# Crystals that contain lithium, calculated band gap, electronic permittivity and density

Listed are 14 crystals that contain lithium with their band gap, electronic permittivity and density, as calculated with PBEsol in VASP.

| crystal | structure | band gap (eV) | electronic relative permittivity | density (g/cm³) |
|---|---|---|---|---|
| LiZnInS2 | I-4m2 | 1.4 | 8.6 | 4.3 |
| LiInSe2 | I-42d | 1.6 | 6.0 | 4.5 |
| Li2ZrWO6 | P4/m | 2.1 | 5.7 | 5.5 |
| Li4NCl | R-3m | 1.7 | 4.1 | 1.7 |
| Sr3LiSbO6 | R-3c | 3.3 | 3.7 | 5.3 |
| Li4SO | P4/mmm | 2.6 | 3.7 | 1.8 |
| LiHSe | Pmc2_1 | 2.5 | 3.7 | 2.7 |
| Na3LiI4 | Pm-3m | 3.7 | 3.6 | 3.9 |
| LiBr | rock salt | 5.0 | 3.6 | 3.6 |
| NaLiBrCl | R3m | 4.5 | 3.0 | 2.9 |
| LiBr | wurtzite | 4.8 | 2.8 | 2.9 |
| NaLiCO3 | C2/m | 4.3 | 2.4 | 2.3 |
| Na3LiCl4 | P-43m | 4.9 | 2.2 | 1.7 |
| Na2LiF3 | Immm | 6.6 | 1.9 | 2.8 |

The highest electronic permittivity is found for LiZnInS2 and the lowest electronic permittivity for Na2LiF3, at 8.6 and 1.9. In most cases, the electronic permittivity decreases as the band gap increases. The trend does not hold for LiBr (rock salt) and NaLiCO3. With 5.0 eV against 4.3 eV, the band gap of LiBr (rock salt) is larger, while its electronic permittivity, 3.6 against 2.4, is higher. Averaged over the 5 crystals that contain sodium, the electronic permittivity is 2.6. For the rest it is 4.7.